## Crystals that contain potassium: band gaps

The band gaps given here for 10 crystals that contain potassium are computed values. They come from LDA (VWN) calculations carried out with FLEUR. The geometries used here come from an earlier relaxation with PBEsol. The mean atomic mass is derived from the formula of each crystal. It is not an output of the calculations.

| crystal | band gap (eV) | mean atomic mass (u) |
|---|---|---|
| K4CdAsP (R3m) | 0.637 | 53.5 |
| RbKSn2O3 (R-3m) | 0.927 | 58.6 |
| KBr (rock salt) | 4.085 | 59.5 |
| KLaS2 (R-3m) | 2.474 | 60.5 |
| K2PdBr4 (P4/mmm) | 1.097 | 72.0 |
| Rb4KNaAu2O2 (P4/mmm) | 0.307 | 83.0 |
| KSn2AsBr2 (P-6m2) | 0.000 | 85.2 |
| KBa (CsCl type) | 0.000 | 88.2 |
| KMgBi (P4/nmm) | 0.391 | 90.8 |
| RbKHg7 (P3m1) | 0.000 | 169.9 |

RbKSn2O3 and KBr have nearly the same mean atomic mass, at 58.6 u and 59.5 u. Their band gaps differ clearly, at 0.927 eV and 4.085 eV. The band gap generally decreases with increasing mean atomic mass. This holds for most, though not necessarily all, of the crystals. KLaS2 and K4CdAsP run against this trend. KLaS2 has the higher mean atomic mass (60.5 u against 53.5 u). Yet its band gap is larger, at 2.474 eV against 0.637 eV. The tendency also fails for KMgBi compared with KSn2AsBr2. The mean atomic mass is 90.8 u for KMgBi and 85.2 u for KSn2AsBr2, so KMgBi has the higher mean atomic mass. The band gap is 0.391 eV for KMgBi and 0.000 eV for KSn2AsBr2, so that of KMgBi is larger.